### Calculated transverse speed of sound and mean nearest-neighbour distance of crystals of four elements

The table collects calculated transverse speed of sound and mean nearest-neighbour distance for 12 crystals of four elements. The method was PET-OMat-S, and the program UPET 0.3.1.

| crystal | structure | transverse speed of sound (km/s) | mean nearest-neighbour distance (Å) |
|---|---|---|---|
| TaNiIr2Si4 | Pm | 1.5 | 2.3711 |
| In4SbAs2P | Cm | 2.1 | 2.6539 |
| Mg2Cd3SeS4 | R3m | 2.1 | 2.5364 |
| Al3In5Sb6P2 | Pm | 2.2 | 2.6332 |
| Na3CaYS4 | P-43m | 2.5 | 2.7072 |
| AlGa3SbAs3 | Pm | 2.7 | 2.5128 |
| ScTi2BiO6 | R3 | 2.9 | 2.0521 |
| Hf5TiCr2N8 | I4/mmm | 3.5 | 2.1627 |
| NbCo6Si2Ge4 | P-6m2 | 3.6 | 2.4115 |
| ZrSi5SnC5 | P3 | 3.8 | 2.0048 |
| Al2Co4Si3Ge | Cm | 3.8 | 2.3189 |
| Al3BP2N2 | Pm | 5.2 | 1.8707 |

No crystal in the table exceeds Na3CaYS4 in mean nearest-neighbour distance, which reaches 2.7072 Å there, and none falls below Al3BP2N2, at 1.8707 Å. By and large, the mean nearest-neighbour distance falls as the transverse speed of sound rises in this table, so that a higher transverse speed of sound usually means a smaller mean nearest-neighbour distance. The tendency has exceptions. One is Na3CaYS4, which has a higher transverse speed of sound than TaNiIr2Si4 (2.5 km/s against 1.5 km/s) but a mean nearest-neighbour distance of 2.7072 Å, larger than the 2.3711 Å of TaNiIr2Si4.